Calculations with PBEsol+D3(BJ), performed in GPAW, provide the minimum direct gaps of the 14 crystals that contain oxygen gathered in the following table. The geometries were taken from an earlier relaxation with r2SCAN+D3(BJ). The mean atomic mass simply reflects the formula of each crystal and is not a calculated result.

```
crystal              mean atomic mass (u)  minimum direct gap (eV)
Bi2Te2O (P4/nmm)                    137.8                     0.68
In2Ge4O11 (P-1)                      40.9                     1.05
MgSn5O6 (Cm)                         59.5                     1.24
MgSn5O6 (P4mm)                       59.5                     1.35
TeH2O4 (P2_12_12_1)                  27.7                     1.75
SnO (Pmn2_1)                         67.4                     1.96
CdH2O2 (P-3m1)                       29.3                     1.98
Al2Ge4O11 (P-1)                      30.6                     2.30
Ge3Sb2O9 (P6_3/m)                    43.2                     3.34
SbAsO4 (P2_1/m)                      43.4                     3.43
LiHO (P4/nmm)                         8.0                     4.30
MgH2O2 (P-3m1)                       11.7                     4.53
H2SeO3 (P1)                          21.5                     4.59
AsPO4 (Pnma)                         28.3                     4.91
```

The largest minimum direct gap in the table belongs to AsPO4 (4.91 eV), and the smallest to Bi2Te2O (0.68 eV). Crystals with a higher mean atomic mass tend to have a smaller minimum direct gap. Not every pair follows this pattern. Although SbAsO4 has a higher mean atomic mass than TeH2O4, 43.4 u versus 27.7 u, its minimum direct gap of 3.43 eV is larger than that of TeH2O4, which is 1.75 eV.